# Computed volume per atom and density of states near the Fermi level for a set of crystals that contain selenium

We compute the volume per atom and density of states near the Fermi level of 16 crystals that contain selenium with rev-vdW-DF2, using VASP 6.6.1, and collect the results in the table below. We obtain the mean atomic mass from the chemical formula, not from the calculations.

<table>
<tr><th>crystal</th><th>structure</th><th>volume per atom (Å³)</th><th>DOS within 0.2 eV of the Fermi level (states/eV per atom)</th><th>mean atomic mass (u)</th></tr>
<tr><td>FeSe</td><td>NiAs type</td><td>15.3</td><td>1.106</td><td>67.41</td></tr>
<tr><td>Nb2SeS3</td><td>P3m1</td><td>20.1</td><td>0.902</td><td>60.16</td></tr>
<tr><td>FeNiSe2</td><td>P-4m2</td><td>17.9</td><td>0.877</td><td>68.12</td></tr>
<tr><td>NiAsSe3</td><td>C2/m</td><td>21.0</td><td>0.597</td><td>74.11</td></tr>
<tr><td>NbWSe2S2</td><td>P3m1</td><td>20.0</td><td>0.476</td><td>83.13</td></tr>
<tr><td>Zn3CrTl2Se4</td><td>P-4m2</td><td>23.6</td><td>0.430</td><td>97.28</td></tr>
<tr><td>Ge2Pb2Se3S3</td><td>C2/m</td><td>24.5</td><td>0.419</td><td>89.28</td></tr>
<tr><td>HfMoTeSe3</td><td>P3m1</td><td>23.5</td><td>0.371</td><td>106.49</td></tr>
<tr><td>Hg3SnTeSe3</td><td>P4mm</td><td>25.8</td><td>0.366</td><td>135.62</td></tr>
<tr><td>Ti2MoSe4S2</td><td>P3m1</td><td>20.0</td><td>0.315</td><td>63.52</td></tr>
<tr><td>Ti3Se5S</td><td>P3m1</td><td>21.0</td><td>0.296</td><td>63.39</td></tr>
<tr><td>ZrSnSe2S2</td><td>Cm</td><td>24.5</td><td>0.238</td><td>72.00</td></tr>
<tr><td>Zr3Te2Se4</td><td>P-3m1</td><td>26.6</td><td>0.225</td><td>93.86</td></tr>
<tr><td>NbRhTe2Se2</td><td>Pm</td><td>23.7</td><td>0.207</td><td>101.49</td></tr>
<tr><td>HfSn2Se5S</td><td>Cm</td><td>25.6</td><td>0.138</td><td>93.65</td></tr>
<tr><td>GaSb3Te2Se4</td><td>Cm</td><td>27.8</td><td>0.076</td><td>100.61</td></tr>
</table>

The density of states near the Fermi level ranges from 0.076 states/eV per atom for GaSb3Te2Se4 to 1.106 states/eV per atom for FeSe. A higher density of states near the Fermi level mostly goes with a smaller volume per atom in this set. Compared with Ti2MoSe4S2, Zn3CrTl2Se4 has a higher density of states near the Fermi level (0.430 states/eV per atom against 0.315 states/eV per atom), yet a larger volume per atom (23.6 Å³ against 20.0 Å³), contrary to the trend. The 5 crystals that contain tellurium have a mean density of states near the Fermi level of 0.249 states/eV per atom, and the remaining ones a mean density of states near the Fermi level of 0.527 states/eV per atom.